The effective hole mass and mean nearest-neighbour distance shown here for 15 sheets that contain indium come from PBEsol calculations run in VASP 6.6.1.

| crystal | hole mass (mₑ) | mean nearest-neighbour distance (Å) |
|---|---|---|
| In2Si2TeS5 | 0.50 | 2.2778 |
| Ga4In2Se3S3 | 2.60 | 2.4008 |
| InI | 0.24 | 3.1667 |
| InI3 | 0.58 | 2.9143 |
| In2Si2Te5S | 0.21 | 2.4637 |
| GaIn3Se4 | 3.28 | 2.5688 |
| InSbTeSe2 | 0.34 | 2.8047 |
| GaIn3Se3S | 0.29 | 2.5335 |
| In4TeSeS2 | 0.25 | 2.5780 |
| GaIn3Te2Se2 | 0.24 | 2.6346 |
| InSiTeS2 | 0.60 | 2.3192 |
| Al4GaInTe2Se4 | 0.24 | 2.5069 |
| Al2GaIn3Se6 | 2.84 | 2.5430 |
| GaInTeSe | 0.19 | 2.6189 |
| In2SeS | 3.77 | 2.5798 |

Effective hole mass ranges from 0.19 mₑ for GaInTeSe to 3.77 mₑ for In2SeS. There is no clear link between mean nearest-neighbour distance and effective hole mass among these crystals. For GaIn3Se4, mean nearest-neighbour distance is 2.5688 Å and effective hole mass is 3.28 mₑ. For In4TeSeS2, mean nearest-neighbour distance is nearly the same at 2.5780 Å, while effective hole mass is clearly different at 0.25 mₑ.